**Data on crystals that contain manganese: maximum atomic spin moment and density**

The following data cover 10 crystals that contain manganese. Their maximum atomic spin moment and density were calculated with PBE, using VASP 6.6.1.

| crystal | structure | max. spin moment of an atom (μB) | density (g/cm³) |
|---|---|---|---|
| Mn2Fe4CoPt | P4/mmm | 2.6 | 9.9 |
| MnBi | NiAs type | 3.5 | 9.5 |
| MnPd6O8 | Fm-3m | 2.8 | 7.6 |
| Mn3NiTe4 | C2/m | 3.8 | 7.0 |
| Mn3WO8 | C2/m | 3.2 | 6.3 |
| MnCu2SnTe4 | I-42m | 4.0 | 5.6 |
| ZrMnO3 | R3c | 4.3 | 5.2 |
| MnCdTe2 | P3m1 | 4.3 | 5.1 |
| Mn2SeSO8 | Amm2 | 4.5 | 3.7 |
| MnCO3 | R-3c | 4.5 | 3.6 |

At 9.9 g/cm³, the density of Mn2Fe4CoPt is the highest in the table. The density of MnCO3, at 3.6 g/cm³, is the lowest. The maximum atomic spin moments and densities broadly run in opposite directions: crystals with a larger maximum atomic spin moment mostly show a lower density. One departure from the tendency involves MnBi and MnPd6O8. Although MnBi has the larger maximum atomic spin moment of the two, at 3.5 μB against 2.8 μB, its density of 9.5 g/cm³ is higher than the 7.6 g/cm³ of MnPd6O8.